**Overview of Poisson's ratio, band gap and Debye temperature for crystals of space group Pa-3**

Below are 7 crystals of space group Pa-3 with their Poisson's ratio, band gap and Debye temperature, as calculated in GPAW 26.7.0 with r2SCAN.

```
crystal	Poisson's ratio	band gap (eV)	elastic Debye temperature (K)
PdTe2	0.36	0.0	191.93
PdAs2	0.28	0.0	359.29
PtTe2	0.37	0.0	191.89
PdP2	0.23	0.2	540.93
PtAs2	0.23	0.3	384.75
GaP	0.20	0.5	464.43
PtP2	0.22	1.3	501.97
```

There is a rough trend that the Poisson's ratio is lower where the band gap is larger. PtP2 and GaP go the other way. Although the band gap of PtP2 (1.3 eV) is larger than that of GaP (0.5 eV), the Poisson's ratio of PtP2 (0.22) is higher than that of GaP (0.20). Crystals that contain phosphorus (3 of them) have a mean band gap of 0.7 eV, compared with 0.1 eV for the others.